Here are the Poisson's ratio, elastic constant C11, transverse speed of sound and maximum zone-centre phonon frequency without LO shift I got for 10 crystals that contain magnesium. All values were calculated in UPET 0.3.1 with PET-OMat-S.

| crystal | structure | Poisson's ratio | C11 (GPa) | transverse speed of sound (km/s) | max. phonon at Γ, no LO shift (cm⁻¹) |
|---|---|---|---|---|---|
| Mg3HgS4 | P3m1 | 0.35 | 79.74 | 2.3 | 370 |
| YMgInAu | F-43m | 0.37 | 79.55 | 1.5 | 185 |
| Mg2Si | antifluorite | 0.20 | 126.90 | 4.8 | 276 |
| Mg2SeS | P3m1 | 0.35 | 74.15 | 2.5 | 320 |
| MgCdNi4O8 | I-4m2 | 0.33 | 230.65 | 3.0 | 663 |
| MgPb2S3 | P-3m1 | 0.28 | 83.82 | 2.2 | 262 |
| MgCdTe2 | P3m1 | 0.34 | 53.48 | 1.7 | 237 |
| Mg5Hg3Se4S4 | R3m | 0.35 | 72.66 | 1.9 | 355 |
| MgHgS2 | P-4m2 | 0.35 | 82.09 | 1.9 | 332 |
| MgZn5Se2S4 | P3m1 | 0.30 | 101.85 | 2.6 | 353 |

MgCdNi4O8 had the highest elastic constant C11 in the table (230.65 GPa), and MgCdTe2 had the lowest elastic constant C11 (53.48 GPa). There was a general tendency for a higher transverse speed of sound to go with a higher elastic constant C11. This did not hold for Mg2SeS compared with MgHgS2. With a higher transverse speed of sound of 2.5 km/s against 1.9 km/s, Mg2SeS still had a lower elastic constant C11, 74.15 GPa against 82.09 GPa. Mg5Hg3Se4S4 and YMgInAu broke the trend as well: Mg5Hg3Se4S4 had the higher transverse speed of sound (1.9 km/s against 1.5 km/s), yet its elastic constant C11 was lower than that of YMgInAu (72.66 GPa against 79.55 GPa).